**Computed electron affinity and band gap, films with (100) faces that contain nitrogen**

For each of 10 films with (100) faces that contain nitrogen, the file records the electron affinity and band gap as calculated with PBEsol using GPAW.

```
crystal	crystal structure	film	electron affinity (eV)	band gap (eV)
InAlN2(100)	Pna2_1	11.4 Å	4.36	1.00
SiGeN2O(100)	P2_1	4.8 Å	4.25	2.69
AlB2N3(100)	I-4m2	5.4 Å	3.70	1.93
ZnSiN2(100)	Pna2_1	7.9 Å	3.55	2.10
MgGeN2(100)	Pna2_1	13.7 Å	3.44	1.47
Al4N3F3(100)	C2	16.2 Å	3.13	1.68
ScInN2(100)	C2/m	6.9 Å	2.79	1.34
MgSiN2(100)	Pna2_1	7.9 Å	2.63	2.23
YSc2InN4(100)	I4/mmm	4.6 Å	2.33	1.21
AlBN2(100)	Pmn2_1	9.9 Å	2.26	2.91
```

There is no discernible trend connecting electron affinity with band gap in this set. Of the crystals in the table, 3 contain indium. Their mean band gap is 1.18 eV, whereas the others average 2.14 eV. The largest band gap in the table belongs to AlBN2(100) (2.91 eV), and the smallest to InAlN2(100) (1.00 eV).